Each of the 10 point defects in crystals that contain silicon in the table was calculated with PBE in GPAW, and the table gives the resulting distance to the site's neighbours and change in volume per atom.

```
crystal   crystal structure                                                               defect  mean distance to neighbours (Å)  change in volume (%)
WSi2                 P6_222                                                             16.7% Sb                           2.7575                  9.21
V3Si                  Pm-3n                                                               25% As                           2.6664                  0.57
Si2Ge3C                P3m1                                           Sb-doped, cell of 24 atoms                           2.5709                  3.26
FeCoSi4                R-3m                                           Al-doped, cell of 24 atoms                           2.5267                  3.23
Si2Ge3Sn               P3m1                                           Ga-doped, cell of 36 atoms                           2.5029                  0.03
Si2GeC                 P3m1                                            S-doped, cell of 36 atoms                           2.4997                  4.25
Si3Ge                   R3m  P-doped, +4.5% biaxial strain in the (0001) plane, cell of 28 atoms                           2.4635                 -0.86
Si4GeC3               P-43m                                           As-doped, cell of 32 atoms                           2.2580                 -0.65
SiSnC2                 P3m1                                                                25% B                           2.0006                 -2.04
SiGe3O8                Cmmm                                           Al-doped, cell of 24 atoms                           1.9098                 -0.41
```

There is a general tendency for a larger distance to the site's neighbours to go with a larger change in volume per atom. A departure from this pattern is seen for V3Si with 25% As and S-doped Si2GeC. Their distances to the site's neighbours are 2.6664 Å and 2.4997 Å, so V3Si with 25% As has the larger distance to the site's neighbours, but the changes in volume per atom are 0.57 % and 4.25 %, so the change in volume per atom of V3Si with 25% As is smaller. The largest change in volume per atom in the table belongs to WSi2 with 16.7% Sb (9.21 %), the smallest to SiSnC2 with 25% B (-2.04 %).